For 17 crystals of four elements I calculated the bulk modulus, elastic constant C44 and density with MACE-MPA-0, using MACE. The results are in the table.

```
crystal	bulk modulus (GPa)	C44 (GPa)	density (g/cm³)
CaPt6PbO8 (Pm-3)	185	67.03	12.63
Ti2AlGaO6 (R3)	180	63.50	4.73
La2ScAlO6 (Fm-3m)	179	79.29	6.10
La4Zr2SiO12 (R-3)	157	66.55	6.45
MgZr2ZnO6 (R3)	139	62.30	5.06
Ba2GeSnO6 (P4/mmm)	136	98.55	6.84
La2InBiO6 (P-6m2)	111	46.66	6.78
Ti12In2TlSn (P-6m2)	111	31.41	6.45
LaYH2O2 (P4/nmm)	108	55.36	5.17
MgZn3Cd2O6 (P3m1)	106	22.93	5.43
GaAu2BiO4 (P-3m1)	97	22.93	9.86
LiZnFe2As2 (P4mm)	91	27.78	6.40
AlIn2P2N (P3m1)	82	26.02	4.43
BaSnSO2 (P4/mmm)	72	34.31	5.73
Al8Bi3Sb3P2 (P3m1)	56	20.52	4.61
Mg6TeSe3S2 (P3m1)	47	14.88	2.95
GeSb2Te2Se2 (R-3m)	44	10.43	6.32
```

Crystals with a higher bulk modulus mostly had a higher elastic constant C44 as well. This did not hold for Ti2AlGaO6 compared with Ba2GeSnO6. With a higher bulk modulus of 180 GPa against 136 GPa, Ti2AlGaO6 still had a lower elastic constant C44, 63.50 GPa against 98.55 GPa. Of all the crystals in the table, Ba2GeSnO6 came out with the highest elastic constant C44, 98.55 GPa, while GeSb2Te2Se2 came out with the lowest elastic constant C44, 10.43 GPa.